Maximum gap near the Fermi level, distance to the site's neighbours and change in volume per atom for a set of point defects in crystals that contain silicon

Calculations with PBE in VASP provided the maximum gap near the Fermi level, distance to the site's neighbours and change in volume per atom of 10 point defects in crystals that contain silicon, which are summarized in the table below.

```
crystal,crystal structure,defect,max. gap near the Fermi level (eV),mean distance to neighbours (Å),change in volume (%)
ZrSiC2,P3m1,"Ta-doped, cell of 32 atoms",0.609,2.06,-0.89
SiC,R3m,14.3% N,0.761,1.88,-1.11
TiSi2O6,C2,16.7% P,0.912,2.32,12.98
TiSiC2,P6_3mc,12.5% Bi,1.055,2.24,2.51
Si4SnC5,P3m1,8.33% Ga,1.373,2.05,1.03
SiGe5N8,Pm,6.25% O,1.603,1.91,1.83
SiGeO4,Cmmm,12.5% Sb,1.816,2.04,4.27
Si3N4,P6_3/m,"C-doped, cell of 42 atoms",2.733,1.82,0.96
TiSiO4,F-43m,12.5% Al,3.936,1.75,1.38
SiO2,P3_221,16.7% Al,5.066,1.74,7.14
```

There is a general tendency for the distance to the site's neighbours to be smaller in crystals whose maximum gap near the Fermi level is larger. An exception is found in Si4SnC5 with 8.33% Ga and SiC with 14.3% N. The maximum gap near the Fermi level is 1.373 eV for Si4SnC5 with 8.33% Ga and 0.761 eV for SiC with 14.3% N, so Si4SnC5 with 8.33% Ga has the larger maximum gap near the Fermi level, while its distance to the site's neighbours, 2.05 Å, is larger than that of SiC with 14.3% N, 1.88 Å. The same kind of deviation is seen between TiSi2O6 with 16.7% P and Ta-doped ZrSiC2. The maximum gap near the Fermi level of TiSi2O6 with 16.7% P is larger than that of Ta-doped ZrSiC2 (0.912 eV and 0.609 eV), and yet the distance to the site's neighbours of TiSi2O6 with 16.7% P is larger, at 2.32 Å against 2.06 Å. At the upper end of the maximum gap near the Fermi level column stands SiO2 with 16.7% Al with 5.066 eV. At the lower end stands Ta-doped ZrSiC2 with 0.609 eV. If the table is split into the 4 crystals that contain carbon and the remainder, the mean maximum gap near the Fermi level is 0.950 eV in the first group and 2.678 eV in the second.